**Calculated band gaps for crystals of space group R-3m**

This page collects 8 crystals of space group R-3m together with their band gaps, which we calculated with PBEsol using GPAW. The crystal structures used here had been relaxed beforehand with PBE. Note on the columns: the mean atomic mass follows from the formula alone and does not depend on the calculations.

| crystal | mean atomic mass (u) | band gap (eV) |
|---|---|---|
| BaCdCl2F2 | 59.77 | 2.54 |
| KBiO2 | 70.02 | 0.82 |
| RbBiO2 | 81.61 | 0.73 |
| CsBiO2 | 93.47 | 0.67 |
| IrMo | 144.09 | 0.00 |
| Cd2TeSe | 107.85 | 0.00 |
| NiPd | 82.56 | 0.00 |
| TaWC2 | 97.20 | 0.00 |

The series KBiO2 0.82 eV, RbBiO2 0.73 eV, CsBiO2 0.67 eV replaces one element by the next heavier one in its group, and the band gap decreases each time. There is a general tendency for the band gap to be smaller in crystals whose mean atomic mass is higher, with some exceptions. The tendency does not hold for CsBiO2 and NiPd. Although the mean atomic mass of CsBiO2 is higher (93.47 u against 82.56 u), its band gap is larger than that of NiPd (0.67 eV against 0.00 eV).